We calculate the effective electron mass and band gap of 10 crystals of space group Pm with vdW-DF-cx, using SIESTA, and collect the results in the table below. The structures come from an earlier relaxation with PBEsol, not with the method used here. The formula alone fixes the mean atomic mass, so this column does not come from the calculations.

| crystal | electron mass (mₑ) | band gap (eV) | mean atomic mass (u) |
|---|---|---|---|
| Ba2SrTi3O9 | 0.66 | 2.0 | 43.32 |
| BaSrTi2O6 | 0.64 | 2.0 | 41.67 |
| HfSi2SnO8 | 0.46 | 2.2 | 40.11 |
| ScAl4Ga2InO12 | 0.36 | 2.9 | 29.96 |
| Si2GeSnO8 | 0.34 | 2.1 | 31.29 |
| SiGe5N8 | 0.30 | 2.5 | 35.95 |
| Si2SnPbO8 | 0.28 | 0.7 | 42.51 |
| SiGe4SnN8 | 0.26 | 1.9 | 39.24 |
| Ge2SnN4 | 0.19 | 1.1 | 45.71 |
| Al2Ga2SbAs3 | 0.08 | 0.7 | 67.49 |

The mean atomic mass is 43.32 u for Ba2SrTi3O9 and 42.51 u for Si2SnPbO8, almost equal. The band gap, however, is 2.0 eV for Ba2SrTi3O9 and 0.7 eV for Si2SnPbO8. The mean atomic mass and the band gap mostly move in opposite directions: where the mean atomic mass is higher, the band gap is usually smaller. The tendency breaks for Ba2SrTi3O9 and SiGe4SnN8. With 43.32 u against 39.24 u, the mean atomic mass of Ba2SrTi3O9 is higher, yet its band gap (2.0 eV) is larger than that of SiGe4SnN8 (1.9 eV).